### Calculated change in volume per atom and distance to the site's neighbours of yttrium-doped crystals

This entry gives the calculated change in volume per atom and distance to the site's neighbours for 14 yttrium-doped crystals, obtained with PET-OMAD-S in UPET.

| crystal | crystal structure | defect | change in volume (%) | mean distance to neighbours (Å) |
|---|---|---|---|---|
| MgO | rock salt | Y-doped, cell of 54 atoms | 2.823 | 2.2068 |
| W | bcc | Y-doped, cell of 32 atoms | 1.289 | 2.8046 |
| KLaO2 | R-3m | Y-doped, cell of 28 atoms | -1.254 | 2.3001 |
| Pd | fcc | Y-doped, cell of 27 atoms | 1.992 | 2.7826 |
| Ba5Ga5Sn | P-6m2 | Y-doped, cell of 33 atoms | -2.334 | 3.4046 |
| Cu2ZnSnS4 | I-42m | Y-doped, cell of 32 atoms | 0.915 | 2.5610 |
| HfNbC2 | P4/mmm | Y-doped, cell of 32 atoms | 1.320 | 2.3279 |
| ZrO2 | rutile | Y-doped, cell of 24 atoms | 2.433 | 2.2220 |
| SrAg2Si2 | I4/mmm | Y-doped, cell of 25 atoms | -1.975 | 3.2856 |
| HfSiO4 | Cmmm | Y-doped, cell of 24 atoms | 2.927 | 2.1767 |
| HfPt3 | P6_3/mmc | Y-doped, cell of 32 atoms | 0.715 | 2.8517 |
| ZrNi2 | cubic Laves | Y-doped, cell of 24 atoms | 1.037 | 2.9226 |
| Mg2Zn5O7 | R3m | Y-doped, cell of 42 atoms | 2.417 | 2.1272 |
| Pt | fcc | Y-doped, cell of 36 atoms | 1.296 | 2.8038 |

The table places Y-doped HfSiO4 at the top in change in volume per atom with 2.927 % and Y-doped Ba5Ga5Sn at the bottom with -2.334 %. The distance to the site's neighbours and the change in volume per atom mostly run in opposite directions: a larger distance to the site's neighbours usually comes with a smaller change in volume per atom. Y-doped W runs against this trend. Its distance to the site's neighbours is larger than that of Y-doped KLaO2 (2.8046 Å against 2.3001 Å), yet its change in volume per atom is larger (1.289 % against -1.254 %).